**Crystals of space group C2/m that contain nitrogen: densities**

What follows is a table of densities for 15 crystals of space group C2/m that contain nitrogen, computed with r2SCAN in VASP 6.6.1. Unlike the other columns, the mean atomic mass follows from the formula alone.

| crystal | density (g/cm³) | mean atomic mass (u) |
|---|---|---|
| Hf6CN5 | 13.70 | 96.08 |
| Sc2AlGa2N5 | 5.37 | 32.64 |
| Ti3CN2 | 5.22 | 30.60 |
| YSc5N6 | 4.58 | 33.14 |
| YSc2In3N6 | 6.66 | 50.61 |
| Ta3CN2 | 14.81 | 97.15 |
| Y2Sc3N5 | 4.97 | 38.27 |
| ZrRu3N4 | 9.11 | 56.31 |
| LiN3 | 1.93 | 12.24 |
| Ti7C2N5 | 5.25 | 30.65 |
| Mg3ZnW4N8 | 10.49 | 61.61 |
| Sc4AlInN6 | 5.03 | 33.81 |
| Sc2InN3 | 5.74 | 41.13 |
| Y2Sc4Al3InN10 | 5.09 | 34.67 |
| Sc3Ga2InN6 | 5.94 | 39.43 |

By and large, the density is higher for crystals whose mean atomic mass is higher. Against the tendency, Y2Sc3N5 and Sc2AlGa2N5 stand the other way round in density: Y2Sc3N5 has the higher mean atomic mass (38.27 u vs. 32.64 u), but a density of 4.97 g/cm³, which is lower than 5.37 g/cm³. More room per atom is the whole story here. Y2Sc3N5 has 12.8 Å³ per atom and Sc2AlGa2N5 only 10.1 Å³, so even with heavier atoms Y2Sc3N5 ends up less dense.